A computational survey of density of states near the Fermi level, density, mean nearest-neighbour distance and lattice parameter c in crystals of space group Pnnm

Using r2SCAN+SOC within the unnamed code, we calculated the density of states near the Fermi level, density, mean nearest-neighbour distance and lattice parameter c of 7 crystals of space group Pnnm. The results are collected in the table.

| crystal | DOS within 0.2 eV of the Fermi level (states/eV per atom) | density (g/cm³) | mean nearest-neighbour distance (Å) | c (Å) |
|---|---|---|---|---|
| Hf2CN | 0.27 | 13.185 | 2.278 | 3.19 |
| Zr2CN | 0.31 | 6.883 | 2.315 | 3.23 |
| PtSe2 | 0.46 | 9.289 | 2.525 | 3.85 |
| W2C | 0.47 | 16.920 | 2.111 | 3.02 |
| Ti2CN | 0.39 | 5.129 | 2.129 | 2.98 |
| PdSe2 | 0.56 | 7.035 | 2.460 | 3.95 |
| NiSe2 | 0.59 | 6.708 | 2.437 | 3.65 |

- The mean nearest-neighbour distance generally follows the lattice parameter c, being larger in crystals whose lattice parameter c is larger.
- This tendency is not without exceptions. Although W2C has the larger lattice parameter c (3.02 Å against 2.98 Å for Ti2CN), its mean nearest-neighbour distance of 2.111 Å is smaller than that of Ti2CN, 2.129 Å.
- The 3 crystals that contain selenium have a mean lattice parameter c of 3.82 Å, compared with 3.10 Å for the remaining entries.
- Substitution down a single group, as in NiSe2 3.65 Å, PdSe2 3.95 Å, PtSe2 3.85 Å, affects the lattice parameter c in a non-monotonic manner.
- The lattice parameter c ranges from 2.98 Å for Ti2CN to 3.95 Å for PdSe2.